The table below lists the density of states near the Fermi level, outward shift of the neighbours, defect formation energy and maximum shift of a host atom of 7 point defects in crystals that contain gallium, all calculated with PBEsol in VASP 6.6.1.

```
crystal    crystal structure                                               defect  DOS within 0.4 eV of the Fermi level (states/eV per atom)  mean outward shift of neighbours (Å)  defect formation energy (eV)  max. shift of a host atom (Å)
AlGaAsN                 P3m1                         As vacancy, cell of 35 atoms                                                      0.140                                 −0.19                          0.07                            0.4
GaIn3Te4                Pmmm           Te vacancy (site 3 of 3), cell of 31 atoms                                                      0.396                                 −0.24                          1.50                            1.5
Ga2SbP                  P3m1  Ga vacancy (next to 3 P and 1 Sb), cell of 35 atoms                                                      0.190                                 −0.19                          2.08                            0.5
GaInTe2                 R-3m                  Te-on-In antisite, cell of 28 atoms                                                      0.420                                  0.06                          0.74                            0.1
Ga6AsP2N3                 Cm           Ga vacancy (site 5 of 6), cell of 23 atoms                                                      0.131                                 −0.08                          2.66                            2.0
Ga3BSbP3                P3m1     P-on-Ga antisite (site 2 of 3), cell of 32 atoms                                                      0.228                                 −0.04                          2.19                            0.2
Ga6PN5                  P3m1           Ga vacancy (site 6 of 6), cell of 35 atoms                                                      0.199                                  0.28                          4.59                            0.3
```

Of the crystals in the table, the Ga vacancy in Ga6AsP2N3 has the largest maximum shift of a host atom, 2.0 Å, and the Te-on-In antisite in GaInTe2 has the smallest, 0.1 Å. In most cases, the crystal with the larger maximum shift of a host atom has the smaller outward shift of the neighbours. The Ga vacancy in Ga6AsP2N3 and the As vacancy in AlGaAsN go against this. The maximum shift of a host atom is larger for the Ga vacancy in Ga6AsP2N3 (2.0 Å) than for the As vacancy in AlGaAsN (0.4 Å), whereas the outward shift of the neighbours of the Ga vacancy in Ga6AsP2N3, −0.08 Å, is larger than that of the As vacancy in AlGaAsN, −0.19 Å. The defects are neutral, and their energies are for atoms exchanged with the pure elements.